The following table gives the outward shift of the neighbours and defect formation energy of 10 nitrogen vacancies, as calculated with r2SCAN+D3(BJ) in the unnamed plane-wave code.

| crystal | crystal structure | defect | mean outward shift of neighbours (Å) | defect formation energy (eV) |
|---|---|---|---|---|
| AgCNO | Cmcm | N vacancy, cell of 31 atoms | -0.62 | -0.80 |
| NbMoN2 | P-6m2 | N vacancy, cell of 47 atoms | -0.06 | 0.54 |
| GaIn3N4 | R3m | N vacancy (site 1 of 4), cell of 31 atoms | -0.07 | 1.75 |
| Ta2CN | P3m1 | N vacancy, cell of 35 atoms | -0.09 | 1.98 |
| GaN | wurtzite | N vacancy, +2% biaxial strain in the (0001) plane, cell of 35 atoms | -0.05 | 3.08 |
| Ti3CN2 | P-3m1 | N vacancy, cell of 23 atoms | 0.06 | 3.26 |
| ZrHf2N4 | Cmcm | N vacancy (next to 3 Hf and 2 Zr), cell of 41 atoms | 0.08 | 3.29 |
| AlB2PN2 | Cm | N vacancy (next to 2 B), cell of 35 atoms | 0.18 | 3.39 |
| Al4Ga2P3N3 | P3m1 | N vacancy (site 1 of 3), cell of 47 atoms | -0.02 | 4.43 |
| Sc5N4 | R-3m | N vacancy (site 1 of 2), cell of 35 atoms | 0.06 | 5.07 |

A tendency was apparent for the outward shift of the neighbours to be larger in crystals whose defect formation energy was higher. This did not hold for the N vacancy in Ta2CN and the N vacancy in NbMoN2. The defect formation energy of the N vacancy in Ta2CN, 1.98 eV, exceeded that of the N vacancy in NbMoN2, 0.54 eV, but the outward shift of the neighbours of the N vacancy in Ta2CN was smaller, at -0.09 Å against -0.06 Å. Separating the 3 crystals that contain carbon from the others gave a mean outward shift of the neighbours of -0.22 Å for the former and 0.02 Å for the latter. Of the crystals in the table, the N vacancy in AlB2PN2 had the largest outward shift of the neighbours, at 0.18 Å, and the N vacancy in AgCNO the smallest, at -0.62 Å.